## Computed values: minimum optical phonon frequency, elastic constant C44, Poisson's ratio and transverse speed of sound of crystals of three elements

Here we look at 11 crystals of three elements. For each one, the table gives the minimum optical phonon frequency, elastic constant C44, Poisson's ratio and transverse speed of sound as calculated with PET-MAD-S 1.6+D3(BJ) using UPET.

| crystal | structure | min. optical phonon at Γ (cm⁻¹) | C44 (GPa) | Poisson's ratio | transverse speed of sound (km/s) |
|---|---|---|---|---|---|
| Sc4AlN5 | I4/mmm | −67 | 188 | 0.17 | 6.437 |
| Hf3Si3N8 | R-3m | 123 | 79 | 0.34 | 3.260 |
| AlGa4P5 | I-4 | 114 | 65 | 0.25 | 3.599 |
| Ga5Sb2P3 | R3m | 39 | 36 | 0.25 | 2.844 |
| NaSbF4 | R-3m | −130 | 31 | 0.28 | 2.611 |
| LiBiF4 | R-3m | −200 | 30 | 0.33 | 1.803 |
| LiSbS2 | P-3m1 | 69 | 24 | 0.25 | 2.660 |
| SrSiAs2 | I-42d | 65 | 23 | 0.32 | 2.191 |
| LiAsH6 | R-3 | 258 | 16 | 0.16 | 2.406 |
| CsK2P | Heusler | 83 | 10 | 0.32 | 1.659 |
| Hg3SeS2 | R3 | 18 | 10 | 0.39 | 1.252 |

Among these crystals, Sc4AlN5 has the highest transverse speed of sound (6.437 km/s). The lowest value, 1.252 km/s, is found for Hg3SeS2. Next, compare transverse speed of sound and elastic constant C44. In this table, a higher transverse speed of sound usually goes along with a higher elastic constant C44. Exceptions do occur, such as LiAsH6 compared with LiBiF4. With 2.406 km/s against 1.803 km/s, LiAsH6 has the higher transverse speed of sound, but its elastic constant C44 (16 GPa) is lower than that of LiBiF4 (30 GPa). In this table, a negative phonon frequency stands for an imaginary frequency. An imaginary frequency tells us that the structure is not stable in this form.